For 13 films with (11-20) faces we computed the surface energy and mean nearest-neighbour distance with PET-OMAD-S in UPET, and the results are collected in the table.

| crystal | crystal structure | film | surface energy (J/m²) | mean nearest-neighbour distance (Å) |
|---|---|---|---|---|
| NbC(11-20) | P6_3/mmc | 6.2 Å | 3.06 | 2.116 |
| Al2CS(11-20) | R-3m | 9.6 Å | 1.72 | 2.116 |
| HfMoN2(11-20) | P-6m2 | 7.4 Å | 1.70 | 2.106 |
| YAlInN3(11-20) | P3m1 | 6.5 Å | 1.63 | 2.047 |
| CuRhO2(11-20) | R-3m | 7.7 Å | 1.43 | 1.849 |
| AlCu(11-20) | WC type | 11.0 Å | 1.23 | 2.486 |
| InAg(11-20) | P3m1 | 4.7 Å | 0.68 | 2.754 |
| Al2GaIn2As5(11-20) | R3m | 6.3 Å | 0.64 | 2.501 |
| Al5SbAs4(11-20) | R3m | 4.1 Å | 0.62 | 2.431 |
| NaAlSeS(11-20) | R3m | 12.6 Å | 0.49 | 2.479 |
| Zn2TeS(11-20) | R3m | 4.0 Å | 0.24 | 2.332 |
| CdTe(11-20) | wurtzite | 11.7 Å | 0.23 | 2.773 |
| CdHg2Te3(11-20) | P3m1 | 4.6 Å | 0.17 | 2.745 |

If you compare two crystals from the table, the one with the higher surface energy usually has the smaller mean nearest-neighbour distance. An example that breaks the trend is InAg(11-20), which has a higher surface energy than Zn2TeS(11-20) (0.68 J/m² and 0.24 J/m²) but a mean nearest-neighbour distance that is larger (2.754 Å and 2.332 Å).